Films with (010) faces, calculated band gap, electron affinity and ionisation energy

The table lists 8 films with (010) faces with their band gap, electron affinity and ionisation energy, calculated with LDA in CP2K. The crystal structures had been relaxed beforehand with PBE.

```
crystal,crystal structure,film,band gap (eV),electron affinity (eV),ionisation energy (eV)
AlGa2P3(010),Imm2,5.8 Å,0.35,5.370,5.7
SiO2(010),Cc,4.4 Å,5.93,2.802,8.7
ScGaN2(010),Pmmn,9.0 Å,1.49,3.119,4.6
La2MgTiO6(010),P2_1/c,8.5 Å,2.95,3.114,6.1
P2Te3(010),Pnma,3.8 Å,1.12,4.046,5.2
GeSnN2(010),Ima2,3.9 Å,0.99,4.254,5.2
LaInCu2O4(010),C2/m,3.6 Å,1.60,3.835,5.4
GaCuSeS(010),Cc,3.9 Å,1.91,3.893,5.8
```

A tendency is seen for the ionisation energy to be higher in crystals whose band gap is larger. An exception is ScGaN2(010): its band gap is larger than that of AlGa2P3(010) (1.49 eV against 0.35 eV), yet its ionisation energy is lower (4.6 eV against 5.7 eV). A mean ionisation energy of 6.7 eV is found for the 3 crystals that contain oxygen, against 5.3 eV for the rest.